Calculated band gap, effective electron mass and effective hole mass: crystals that contain strontium

What the table holds is the band gap, effective electron mass and effective hole mass of 9 crystals that contain strontium, and every value comes from a GLLB-SC calculation run in GPAW 26.7.0. One thing to keep in mind is that the structures were relaxed beforehand with a different method, r2SCAN.

| crystal | structure | band gap (eV) | electron mass (mₑ) | hole mass (mₑ) |
|---|---|---|---|---|
| BaSrHgP2 | Cmc2_1 | 1.147 | 0.209 | 0.33 |
| SrMgTe2 | R-3m | 3.448 | 0.387 | 0.38 |
| SrCa2Te3 | P-3m1 | 3.261 | 0.368 | 0.41 |
| SrPH | R3m | 2.196 | 0.440 | 0.42 |
| SrMgSe2 | P4/mmm | 2.897 | 0.196 | 0.45 |
| SrCa2Sb2 | P-3m1 | 2.533 | 0.621 | 0.50 |
| SrCa2As2 | P-3m1 | 3.186 | 0.757 | 0.63 |
| SrS | rock salt | 5.008 | 0.456 | 0.67 |
| BaSrGe | half-Heusler | 0.800 | 1.052 | 0.72 |

Here the effective electron mass doesn't say much about the band gap, and the two don't line up in any clear way. Nothing in the table has a band gap above that of SrS, 5.008 eV, or below that of BaSrGe, 0.800 eV.